## Electron affinity, ionisation energy and band gap for a set of single layers

For 9 single layers, we collect here the electron affinity, ionisation energy and band gap as obtained from LDA calculations carried out in CP2K. All calculations start from crystal structures that were first relaxed with PBE.

```
crystal     electron affinity (eV)  ionisation energy (eV)  band gap (eV)
AlCl3                        2.760                     8.1            5.3
MgZnCd2Cl8                   4.344                     8.2            3.9
ZnCdCl4                      4.299                     8.1            3.8
GaCl3                        4.487                     8.1            3.6
MgSnP2S6                     4.159                     6.0            1.8
CrSiTeS2                     4.777                     5.7            0.9
GeBiSbTe4                    4.421                     5.3            0.8
Sc4Te5Se                     5.190                     5.5            0.4
MnFeP2Se6                    4.678                     5.0            0.3
```

A larger band gap generally goes along with a higher ionisation energy in this set. Among the departures from this tendency is AlCl3. Its band gap of 5.3 eV exceeds the 3.9 eV of MgZnCd2Cl8, whereas its ionisation energy (8.1 eV) is lower than the 8.2 eV found for MgZnCd2Cl8. If we separate the 4 crystals that contain chlorine from the rest, their mean ionisation energy is 8.1 eV, against 5.5 eV for the others.